The values in the table are not measured but calculated: change in volume per atom, distance to the site's neighbours and maximum atomic spin moment for 17 point defects in crystals that contain selenium, obtained with PBE+D3(BJ) in VASP.

\begin{tabular}{lrrrrr}
\hline
crystal & crystal structure & defect & change in volume (\%) & mean distance to neighbours (Å) & max. spin moment of an atom (μB) \\
\hline
Ga2In2Se3S & P3m1 & Co-doped, cell of 32 atoms & -2.44 & 2.342 & 1.70 \\
Sn2SeS3 & Pmc2\_1 & P-doped, cell of 24 atoms & -2.25 & 2.602 & 0.18 \\
SnSeS & P6\_3mc & P-doped, +0.75\% biaxial strain in the (0001) plane, cell of 24 atoms & -1.99 & 2.611 & 0.17 \\
VMoSe2S2 & P3m1 & Cr-doped, cell of 24 atoms & -1.16 & 2.385 & 0.74 \\
ZrHf2Se3S3 & P3m1 & 12.5\% Nb & -1.06 & 2.567 & 0.53 \\
HfSeS & P-3m1 & Ge-doped, cell of 24 atoms & -1.05 & 2.482 & 0.01 \\
NbMoTe2Se2 & P-6m2 & 25\% V & -0.78 & 2.535 & 0.88 \\
Al2SeS & P-6m2 & P-doped, cell of 32 atoms & -0.70 & 2.321 & 0.15 \\
Mo2SeS3 & Pmn2\_1 & 12.5\% Fe & -0.58 & 2.333 & 1.79 \\
Al8Se7S & P3m1 & As-doped, cell of 64 atoms & -0.29 & 2.396 & 0.16 \\
NbSeSBr2 & C2/m & P-doped, cell of 30 atoms & -0.09 & 2.225 & 0.31 \\
Se2S7 & P1 & 12.5\% As & -0.05 & 2.286 & 0.29 \\
VWSe2S2 & P-6m2 & Br-doped, cell of 24 atoms & 0.17 & 2.611 & 0.71 \\
VSeS & P3m1 & 25\% Br & 0.59 & 2.519 & 0.78 \\
ScVTe2Se2 & P-6m2 & Sb-doped, cell of 24 atoms & 2.03 & 2.733 & 0.94 \\
SiSe2 & Ibam & 25\% Cl & 5.42 & 2.661 & 0.23 \\
VMoSeS3 & P3m1 & Bi-doped, cell of 24 atoms & 5.75 & 2.632 & 0.00 \\
\hline
\end{tabular}

Of the crystals in the table, Mo2SeS3 with 12.5% Fe has the largest maximum atomic spin moment, 1.79 μB, and Bi-doped VMoSeS3 the smallest, 0.00 μB. The distance to the site's neighbours does not follow the maximum atomic spin moment in any clear way for these crystals.